# Calculated maximum zone-centre phonon frequency without LO shift, bulk modulus and Young's modulus for crystals of space group Imm2

This brief covers 6 crystals of space group Imm2. The maximum zone-centre phonon frequency without LO shift, bulk modulus and Young's modulus in the table come from my rev-vdW-DF2 calculations in CP2K.

| crystal | max. phonon at Γ, no LO shift (cm⁻¹) | bulk modulus (GPa) | Young's modulus (GPa) |
|---|---|---|---|
| B3AsP2 | 791.03 | 149.95 | 336.0 |
| TaNbP2 | 396.68 | 198.55 | 288.2 |
| Al3SbAs2 | 344.60 | 60.20 | 90.2 |
| WMo3Te8 | 278.01 | 39.06 | 67.0 |
| W3MoTe8 | 270.15 | 39.16 | 69.0 |
| CsRbPdIBr5 | 242.55 | 14.65 | 18.5 |

Crystals with a higher maximum zone-centre phonon frequency without LO shift mostly have a higher Young's modulus as well, though not in every case. Compare WMo3Te8 with W3MoTe8: WMo3Te8 has the higher maximum zone-centre phonon frequency without LO shift (278.01 cm⁻¹ versus 270.15 cm⁻¹), but a Young's modulus (67.0 GPa) that is lower than that of W3MoTe8 (69.0 GPa). B3AsP2 has the highest maximum zone-centre phonon frequency without LO shift here (791.03 cm⁻¹), while CsRbPdIBr5 has the lowest (242.55 cm⁻¹).